Calculated values of surface energy, electron affinity and mean nearest-neighbour distance are given for 7 films that contain oxygen. All calculations were carried out in GPAW at the LDA level.

| crystal | crystal structure | film | surface energy (J/m²) | electron affinity (eV) | mean nearest-neighbour distance (Å) |
|---|---|---|---|---|---|
| HfO2(100) | P4_2/nmc | 3.5 Å | 1.2 | 2.537 | 1.968 |
| GeO2(100) | rutile | 11.0 Å | 1.4 | 6.498 | 1.853 |
| CaO(001) | rock salt | 14.2 Å | 0.9 | 1.267 | 2.327 |
| HfGeO4(100) | Cmmm | 12.9 Å | 1.2 | 6.925 | 1.895 |
| ZrHfO4(010) | Pmmn | 7.1 Å | 1.4 | 2.567 | 1.989 |
| TiNbO4(100) | P-42_1m | 9.4 Å | 1.1 | 4.800 | 1.875 |
| HfWO4(001) | P2_1/c | 7.7 Å | 1.5 | 4.241 | 1.910 |

- Among the listed crystals, the mean nearest-neighbour distance of CaO(001) is largest and that of GeO2(100) is smallest, with 2.327 Å and 1.853 Å respectively.
- In general, a larger electron affinity goes with a smaller mean nearest-neighbour distance in this table, although the relation does not hold for every pair.
- One deviation is found for HfGeO4(100) and GeO2(100). The electron affinity is 6.925 eV for HfGeO4(100) and 6.498 eV for GeO2(100), while the mean nearest-neighbour distance is 1.895 Å and 1.853 Å, so the mean nearest-neighbour distance of HfGeO4(100) is larger despite its larger electron affinity.